Computed refractive index and band gap of crystals that contain sodium

We calculated the refractive index and band gap of 11 crystals that contain sodium. The method was PBE, and the program was Quantum ESPRESSO 7.5. The results are in the table. The mean atomic mass was not a result of the calculations. It followed from the formula.

```
crystal	mean atomic mass (u)	long-wavelength refractive index	band gap (eV)
Cs2Na2TeS (P2_1/m)	78.58	2.0	2.051
Na2Te (antifluorite)	57.86	2.1	2.018
NaBr (rock salt)	51.45	1.7	4.059
NaTaO3 (P4/mbm)	50.39	2.3	2.336
CsNaF2 (R-3m)	48.47	1.5	5.487
Na3IO (Pm-3m)	42.37	1.9	2.010
NaZnF3 (cubic perovskite)	29.07	1.5	3.423
RbNa3H4 (Pm-3m)	19.81	1.8	2.546
NaO (P-62m)	19.49	1.6	1.774
Na3LiF4 (Pm-3m)	18.99	1.4	6.452
NaH2N (Fddd)	9.75	1.5	1.881
```

Refractive index and mean atomic mass tended to rise together. A higher refractive index usually came with a higher mean atomic mass. RbNa3H4 went against this. Its refractive index was higher than that of CsNaF2 (1.8 against 1.5). Yet its mean atomic mass was lower: 19.81 u against 48.47 u. NaTaO3 and Cs2Na2TeS also broke the trend. The refractive index of NaTaO3 was 2.3, and that of Cs2Na2TeS was 2.0. So NaTaO3 had the higher refractive index. Even so, its mean atomic mass of 50.39 u was lower than the 78.58 u of Cs2Na2TeS.

Band gaps from PBE are usually smaller than measured ones.